Scope: 18 point defects in crystals that contain nitrogen. Quantities: defect formation energy and outward shift of the neighbours. Method: PBEsol, run in the unnamed plane-wave code.

| crystal | crystal structure | defect | defect formation energy (eV) | mean outward shift of neighbours (Å) |
|---|---|---|---|---|
| Si5GeN8 | R-3m | Si vacancy (6-fold site), cell of 27 atoms | 9.4 | 0.146 |
| Sc3AlN4 | R-3m | Al vacancy, cell of 31 atoms | 8.2 | 0.119 |
| Ga3AlN4 | P3m1 | Ga vacancy (site 2 of 3), cell of 31 atoms | 7.4 | 0.186 |
| LaIn2N3 | P-3m1 | La vacancy, cell of 23 atoms | 6.6 | 0.125 |
| Zr5C3N2 | R-3m | Zr vacancy (site 2 of 3), cell of 39 atoms | 6.5 | 0.100 |
| Al2In2PN3 | Cm | Al-on-P antisite, cell of 32 atoms | 3.9 | 0.105 |
| Si2Ge3SnN8 | Pm | N vacancy (site 4 of 8), cell of 27 atoms | 3.9 | -0.092 |
| Ge3N4 | I-43d | N vacancy, cell of 27 atoms | 2.6 | -0.099 |
| Ti3Nb2CN4 | Cm | N vacancy (site 3 of 4), cell of 29 atoms | 2.5 | 0.084 |
| Ta4SeS3N4 | I4mm | S vacancy (next to 4 N, 4 S and 5 Ta), cell of 23 atoms | 1.7 | -0.060 |
| MoN | P6_3/mmc | Mo vacancy (site 1 of 2), −0.8% biaxial strain in the (0001) plane, cell of 31 atoms | 1.4 | 0.021 |
| AlGa3In4N8 | Cm | N vacancy (site 2 of 8), cell of 31 atoms | 1.3 | -0.120 |
| In8As5N3 | I-4m2 | As vacancy (site 1 of 2), cell of 31 atoms | 1.1 | -0.146 |
| SrN6 | Fddd | N vacancy (2-fold site), cell of 55 atoms | 0.9 | -0.598 |
| NaScNCl | R3m | Sc-on-Na antisite, cell of 52 atoms | 0.3 | -0.147 |
| Nb2V2CN3 | Imm2 | Nb-on-V antisite, cell of 32 atoms | 0.1 | 0.048 |
| Sc2GaIn2N5 | R3m | Ga-on-In antisite (site 2 of 2), cell of 30 atoms | -0.5 | -0.097 |
| Hf2CN | P-3m1 | N-on-C antisite, cell of 36 atoms | -2.4 | 0.005 |

The Si vacancy in Si5GeN8 has the highest defect formation energy in the table, 9.4 eV, and the N-on-C antisite in Hf2CN the lowest, -2.4 eV. Crystals with a larger outward shift of the neighbours mostly have a higher defect formation energy as well. The tendency does not hold for the Nb-on-V antisite in Nb2V2CN3 and the N vacancy in Ge3N4. Although the Nb-on-V antisite in Nb2V2CN3 has the larger outward shift of the neighbours, 0.048 Å against -0.099 Å, its defect formation energy of 0.1 eV is lower than the 2.6 eV of the N vacancy in Ge3N4.